# Net spin moment per atom and Fermi velocity across crystals of two elements

The table lists the net spin moment per atom and Fermi velocity of 13 crystals of two elements, calculated with rSCAN in VASP. No calculation enters the mean atomic mass, which follows from the formula.

```
crystal   structure  net moment per atom (μB)  mean atomic mass (u)  mean Fermi velocity (×10⁵ m/s)
FePt         P4/mmm                      1.77                 125.5                           5.313
FeAg         P4/mmm                      1.51                  81.9                           5.416
InFe3    Cu3Au type                      1.91                  70.6                           3.879
Fe3Pt    Cu3Au type                      2.32                  90.7                           3.056
InNi3    Cu3Au type                      0.22                  72.7                           2.968
NiCu      CsCl type                      0.12                  61.1                           2.113
MnAu2        I4/mmm                      1.40                 149.6                           8.673
Fe3Sn         Fm-3m                      1.89                  71.6                           3.092
NdO       rock salt                      1.79                  80.1                           3.155
VRh       CsCl type                      0.98                  76.9                           3.231
FeCo           Cmmm                      2.31                  57.4                           5.393
FePt3    Cu3Au type                      1.20                 160.3                           4.081
CoO       rock salt                      1.50                  37.5                           0.842
```

The net spin moment per atom ranges from 0.12 μB for NiCu to 2.32 μB for Fe3Pt. Knowing the Fermi velocity of a crystal in this table says little about its net spin moment per atom. The 7 crystals that contain iron have a mean net spin moment per atom of 1.84 μB, the others one of 1.00 μB.